We start with a table of 11 crystals of space group R3c. Its columns show the lattice parameter a and effective electron mass, each calculated with CP2K at the PBE level.

```
crystal	a (Å)	electron mass (mₑ)
AlInS3	6.39	0.13
GaInO3	5.35	0.16
ZnGeO3	5.10	0.19
AlGaO3	4.95	0.32
LuAlO3	5.26	0.38
HfZnO3	5.32	0.39
ScInO3	5.48	0.40
YGaO3	5.47	0.44
ScGaO3	5.24	0.48
LiNbS3	6.35	0.67
TiRuO3	4.88	1.27
```

- The lattice parameter a ranges from 4.88 Å for TiRuO3 up to 6.39 Å for AlInS3.
- Knowing the lattice parameter a of a crystal in this table tells us little about its effective electron mass.
- Two crystals can share nearly the same lattice parameter a and still differ in effective electron mass: AlInS3 has 6.39 Å and 0.13 mₑ, while LiNbS3 has 6.35 Å and 0.67 mₑ.